# Calculated density, density of states near the Fermi level and mean nearest-neighbour distance for crystals that contain zirconium

This table contains calculated values of density, density of states near the Fermi level and mean nearest-neighbour distance for 13 crystals that contain zirconium. The calculations used LDA and were carried out in GPAW. The column for mean atomic mass is derived from the composition alone.

| crystal | structure | density (g/cm³) | mean atomic mass (u) | DOS within 0.2 eV of the Fermi level (states/eV per atom) | mean nearest-neighbour distance (Å) |
|---|---|---|---|---|---|
| ZrTi3Si4 | Pmm2 | 4.8 | 43 | 0.463 | 2.58 |
| ZrVSiGe | Pmm2 | 6.5 | 61 | 0.556 | 2.54 |
| ZrSi3Ge2C2 | P3m1 | 4.8 | 43 | 0.373 | 2.06 |
| ZrHfAl | Ima2 | 8.4 | 99 | 1.040 | 2.77 |
| ZrGaNi2 | Heusler | 8.7 | 70 | 0.769 | 2.59 |
| Zr2TiN3 | I4/mmm | 7.0 | 45 | 0.358 | 2.15 |
| ZrHf | R-3m | 10.6 | 135 | 1.377 | 3.10 |
| Zr2HfC3 | I4/mmm | 8.9 | 66 | 0.142 | 2.30 |
| ZrZn | CsCl type | 7.5 | 78 | 0.286 | 2.82 |
| ZrNi4Cu | F-43m | 9.1 | 65 | 0.590 | 2.44 |
| ZrCu | Cmcm | 7.8 | 77 | 0.896 | 2.59 |
| ZrAlPd2 | Heusler | 8.7 | 83 | 0.660 | 2.74 |
| ZrZn6W | P4/mmm | 9.7 | 83 | 0.299 | 2.68 |

Mean nearest-neighbour distance ranges from 2.06 Å for ZrSi3Ge2C2 to 3.10 Å for ZrHf. The data show a tendency for a higher mean atomic mass to go with a larger mean nearest-neighbour distance. Zr2HfC3 and ZrTi3Si4 deviate from this tendency. Zr2HfC3 has the higher mean atomic mass of the two (66 u against 43 u), yet its mean nearest-neighbour distance is smaller than that of ZrTi3Si4 (2.30 Å against 2.58 Å).